## Calculated maximum zone-centre phonon frequency without LO shift, volume per atom and transverse speed of sound of crystals that contain platinum

The table below lists the maximum zone-centre phonon frequency without LO shift, volume per atom and transverse speed of sound of 16 crystals that contain platinum, all calculated at the PET-OMat-S level with UPET.

```
crystal,"max. phonon at Γ, no LO shift (cm⁻¹)",volume per atom (Å³),transverse speed of sound (km/s)
PtPb3P2 (P1),308.04,26.48,1.306
ThPtPb (P-62m),128.73,24.87,1.596
Mg2Pt (P6_222),296.50,19.15,2.127
PdPtGe2 (Pmc2_1),233.36,16.75,2.053
PdPtSiGe (P2_1),347.39,16.51,1.998
Pt3W4 (I4mm),211.05,15.86,1.790
FePd2Pt (Pmmm),228.85,14.16,2.432
FeNi3Pt4 (P4mm),236.17,13.33,2.304
Fe3NiPdPt (Pmm2),239.92,13.04,2.637
Fe2Co3Pt3 (P4mm),241.36,13.01,2.506
Co2Ni3Pd2Pt (Pmm2),240.91,12.68,2.708
Fe9CoPdPt (Pm),277.43,12.57,2.445
MnCoNi4Pt2 (Pmm2),253.71,12.44,2.677
FeNi6Pt (P4/mmm),273.24,11.56,2.870
CoNi6Pt (Fm-3m),292.39,11.51,2.948
Co2Ni9Pt (P4/mmm),272.33,11.25,2.979
```

The extremes of maximum zone-centre phonon frequency without LO shift are found in PdPtSiGe (347.39 cm⁻¹) and ThPtPb (128.73 cm⁻¹). Knowing the transverse speed of sound of a crystal in this set would tell one little about its maximum zone-centre phonon frequency without LO shift.